Computed net spin moment per atom and mean nearest-neighbour distance for crystals of space group Fm-3m

Here are the calculated net spin moment per atom and mean nearest-neighbour distance of 8 crystals of space group Fm-3m. Method: PBEsol, run in GPAW 26.7.0.

```
crystal,net moment per atom (μB),mean nearest-neighbour distance (Å)
Rb2KVF6,0.200,2.2351
Cs2CrF6,0.222,2.1295
Ba2WMoO6,0.056,2.1624
BaMnF6,0.375,1.9096
K2FeAgF6,0.500,2.2040
KNa2CoF6,0.400,2.1913
Rb2KCrF6,0.300,2.2090
TiSnH6,0.236,1.8643
```

Across the table, the net spin moment per atom ranges from 0.056 μB for Ba2WMoO6 to 0.500 μB for K2FeAgF6. The mean nearest-neighbour distance and the net spin moment per atom show no clear relation in this table. The mean nearest-neighbour distance of K2FeAgF6 is 2.2040 Å, close to the 2.2090 Å of Rb2KCrF6. Yet the net spin moment per atom is 0.500 μB for K2FeAgF6 and 0.300 μB for Rb2KCrF6.